For this exercise, the mean nearest-neighbour distance and band gap of 13 crystals of space group I4/mmm that contain oxygen were calculated with PBE, using Quantum ESPRESSO, and collected in the table below. Band gaps from PBE are usually underestimated compared with measurements.

```json
[
  {"crystal": "Zr2HfO6", "mean nearest-neighbour distance (Å)": 2.2088, "band gap (eV)": 3.390},
  {"crystal": "Cs2HgO2", "mean nearest-neighbour distance (Å)": 2.3515, "band gap (eV)": 2.197},
  {"crystal": "Ba2TiO4", "mean nearest-neighbour distance (Å)": 2.2296, "band gap (eV)": 1.811},
  {"crystal": "NaLiO", "mean nearest-neighbour distance (Å)": 1.9797, "band gap (eV)": 1.637},
  {"crystal": "Li2MgNb2O7", "mean nearest-neighbour distance (Å)": 2.0280, "band gap (eV)": 1.550},
  {"crystal": "Sr4P2O", "mean nearest-neighbour distance (Å)": 2.7048, "band gap (eV)": 1.236},
  {"crystal": "Nb2O5", "mean nearest-neighbour distance (Å)": 1.9178, "band gap (eV)": 1.062},
  {"crystal": "Sr2CrO4", "mean nearest-neighbour distance (Å)": 2.1025, "band gap (eV)": 0.000},
  {"crystal": "CsO2", "mean nearest-neighbour distance (Å)": 1.8977, "band gap (eV)": 0.000},
  {"crystal": "Mg2CrO4", "mean nearest-neighbour distance (Å)": 1.8861, "band gap (eV)": 0.000},
  {"crystal": "La2BiO2", "mean nearest-neighbour distance (Å)": 2.6509, "band gap (eV)": 0.000},
  {"crystal": "SrCaFe2O4", "mean nearest-neighbour distance (Å)": 2.1037, "band gap (eV)": 0.000},
  {"crystal": "Ba2La2CuO6", "mean nearest-neighbour distance (Å)": 2.2578, "band gap (eV)": 0.000}
]
```

The mean nearest-neighbour distance was largest for Sr4P2O and smallest for Mg2CrO4, with values of 2.7048 Å and 1.8861 Å. Knowing the band gap of a crystal in this set did not tell us much about its mean nearest-neighbour distance.